The formation energy and maximum zone-centre phonon frequency without LO shift of 11 crystals of space group Imm2 that contain indium were calculated with PET-OMat-S, using UPET 0.3.1, and are collected in the table. Unlike the other columns, the mean atomic mass comes directly from the formula.

\begin{tabular}{lrrr}
\hline
crystal & mean atomic mass (u) & formation energy (eV/atom) & max. phonon at Γ, no LO shift (cm⁻¹) \\
\hline
GaIn2SbAs2 & 95 & -0.210 & 230.76 \\
SrAl2In2 & 74 & -0.231 & 285.84 \\
EuAl2In2 & 87 & -0.238 & 310.67 \\
AlIn2As3 & 80 & -0.309 & 327.12 \\
GaIn2SbP2 & 81 & -0.211 & 328.69 \\
Al2GaIn2As5 & 73 & -0.341 & 340.88 \\
Al3In2AsP4 & 51 & -0.446 & 424.38 \\
GaIn2SbN2 & 75 & 0.074 & 516.76 \\
YAlInN3 & 45 & -0.758 & 573.90 \\
ScAlInN3 & 38 & -0.856 & 581.87 \\
AlIn2SbN2 & 68 & -0.023 & 631.85 \\
\hline
\end{tabular}

On the whole, the maximum zone-centre phonon frequency without LO shift is lower where the mean atomic mass is higher. Compare GaIn2SbP2 with SrAl2In2: the mean atomic mass is 81 u and 74 u respectively, so GaIn2SbP2 has the higher mean atomic mass, yet its maximum zone-centre phonon frequency without LO shift is higher (328.69 cm⁻¹ against 285.84 cm⁻¹). In the series GaIn2SbN2 516.76 cm⁻¹, GaIn2SbP2 328.69 cm⁻¹, GaIn2SbAs2 230.76 cm⁻¹, only one element changes, going down a group, and the maximum zone-centre phonon frequency without LO shift falls at each step.